Calculated values of longitudinal speed of sound and density for crystals that contain aluminium

For 11 crystals that contain aluminium, the table gives the longitudinal speed of sound and density as we calculate them with optB86b-vdW, using VASP.

```
crystal    structure  longitudinal speed of sound (km/s)  density (g/cm³)
Al2RhOs      Heusler                                 6.1            10.70
ScAl3N4        P-43m                                 9.4             3.29
AlN        rock salt                                11.7             4.08
AlRh7          Fm-3m                                 6.3            11.32
LiAl2Rh      Heusler                                 6.4             5.00
ScAl3     Cu3Au type                                 7.7             3.05
ScAlN2         P-4m2                                 8.6             3.34
Sc3AlN4        P-43m                                 8.1             3.37
AlRu2Si       P4/mmm                                 7.0             8.28
AlCo       CsCl type                                 7.3             6.26
Sc4Al3Ru       Im-3m                                 6.5             4.12
```

We see longitudinal speed of sound and density move in opposite directions in most rows: a crystal with a higher longitudinal speed of sound usually has a lower density. AlN and ScAl3 go against this tendency: AlN has the higher longitudinal speed of sound (11.7 km/s against 7.7 km/s), yet its density is higher, 4.08 g/cm³ against 3.05 g/cm³. Averaged over the 4 crystals that contain nitrogen, the longitudinal speed of sound is 9.4 km/s, against 6.8 km/s for the remaining crystals.